## Table of outward shift of the neighbours and maximum shift of a host atom for point defects in crystals that contain sulfur

The following table holds calculated outward shift of the neighbours and maximum shift of a host atom for 13 point defects in crystals that contain sulfur. The calculations used SevenNet-l3i5+D3(BJ) and were run in SevenNet 0.13.0.

| crystal | crystal structure | defect | mean outward shift of neighbours (Å) | max. shift of a host atom (Å) |
|---|---|---|---|---|
| ZrS2 | CdI2 type | S vacancy, cell of 26 atoms | 0.310 | 0.31 |
| CeSO | P3m1 | S vacancy (site 3 of 3), cell of 35 atoms | 0.086 | 0.14 |
| ZrHfSe3S | P3m1 | S vacancy, cell of 23 atoms | 0.128 | 0.13 |
| Cd3SeS2 | P3m1 | Se vacancy, cell of 23 atoms | −0.389 | 0.63 |
| Ga3InSe3S | P3m1 | Se vacancy (site 3 of 3), cell of 31 atoms | 0.326 | 0.34 |
| MoS2 | R3m | S vacancy (site 1 of 2), +1.5% biaxial strain in the (0001) plane, cell of 35 atoms | 0.062 | 0.07 |
| Ga2In2Se3S | P3m1 | Se-on-S antisite, cell of 32 atoms | 0.059 | 0.06 |
| Cd4Hg2Se3S3 | P3m1 | Se-on-S antisite (next to 1 Cd and 3 Hg), cell of 36 atoms | 0.088 | 0.12 |
| Cu2ZnSnS4 | I-4 | Cu vacancy (site 2 of 2), cell of 31 atoms | −0.112 | 0.12 |
| SnS2 | P6_3mc | S vacancy (site 2 of 2), cell of 23 atoms | −0.026 | 0.58 |
| Al4TeSeS2 | P3m1 | Al vacancy (site 4 of 4), cell of 31 atoms | −0.153 | 1.92 |
| KInS2 | R-3m | K vacancy, cell of 27 atoms | 0.009 | 0.12 |
| Al2CS | Cm | Al vacancy (3-fold site), −1.6% biaxial strain in the (11-20) plane, cell of 31 atoms | 0.673 | 0.80 |

The largest maximum shift of a host atom in the table belongs to the Al vacancy in Al4TeSeS2, the smallest maximum shift of a host atom to the Se-on-S antisite in Ga2In2Se3S. Between maximum shift of a host atom and outward shift of the neighbours, the values in the table reveal no clear connection.